For 8 crystals that contain sulfur the table gives longitudinal speed of sound, density and Poisson's ratio. The numbers were calculated with SOGGA, run in VASP.

| crystal | longitudinal speed of sound (km/s) | density (g/cm³) | Poisson's ratio |
|---|---|---|---|
| Hg2SeS (Cm) | 3.1 | 7.91 | 0.383 |
| HgS (wurtzite) | 3.3 | 7.67 | 0.384 |
| Lu4SeS3 (Pm-3m) | 4.2 | 9.44 | 0.325 |
| In4SeC2S (I-4) | 4.7 | 5.91 | 0.315 |
| MgZn2SeS2 (I-4m2) | 5.1 | 3.90 | 0.335 |
| Zn2BeSeS2 (I-4m2) | 5.5 | 4.29 | 0.299 |
| W2S5O (I4/mmm) | 6.0 | 5.02 | 0.334 |
| Al4SeC2S (I-4) | 7.8 | 3.21 | 0.267 |

A higher longitudinal speed of sound usually comes with a lower density here, with some exceptions. W2S5O breaks this: its longitudinal speed of sound is higher than that of MgZn2SeS2, 6.0 km/s against 5.1 km/s, yet its density is higher, 5.02 g/cm³ against 3.90 g/cm³. The highest density belongs to Lu4SeS3, at 9.44 g/cm³, and the lowest density to Al4SeC2S, at 3.21 g/cm³.